**Table of maximum gap near the Fermi level, change in volume per atom and distance to the site's neighbours for point defects in crystals that contain carbon**

Calculated data: maximum gap near the Fermi level, change in volume per atom and distance to the site's neighbours of 9 point defects in crystals that contain carbon. Method: r2SCAN. Program: unnamed code.

| crystal | crystal structure | defect | max. gap near the Fermi level (eV) | change in volume (%) | mean distance to neighbours (Å) |
|---|---|---|---|---|---|
| Cd2AgCCl | P4mm | P-doped, cell of 40 atoms | 1.1 | 3.734 | 2.493 |
| Sc4C3 | R-3m | 8.33% N | 0.4 | -0.801 | 2.407 |
| Al2CS | R3m | P-doped, cell of 64 atoms | 1.2 | 1.335 | 2.326 |
| TiSiC2 | Cm | 10% Sb | 0.9 | 2.074 | 2.105 |
| SnC | P6_3mc | 16.7% Ga | 0.8 | -3.315 | 2.104 |
| SiC | R3m | Ge-doped, cell of 70 atoms | 2.4 | 0.431 | 1.960 |
| C | P6_3/mmc | As-doped, cell of 72 atoms | 3.2 | 2.602 | 1.773 |
| MgCN2 | R-3m | As-doped, cell of 64 atoms | 3.4 | 3.550 | 1.710 |
| Na2CO3 | C2/m | 12.5% B | 4.5 | 0.581 | 1.354 |

Maximum gap near the Fermi level ranges from 0.4 eV for Sc4C3 with 8.33% N to 4.5 eV for Na2CO3 with 12.5% B. There is a tendency here. Crystals with a larger maximum gap near the Fermi level usually have a smaller distance to the site's neighbours. An example that breaks the trend is P-doped Cd2AgCCl, whose maximum gap near the Fermi level of 1.1 eV is larger than the 0.8 eV of SnC with 16.7% Ga, but whose distance to the site's neighbours of 2.493 Å is larger than the 2.104 Å of SnC with 16.7% Ga.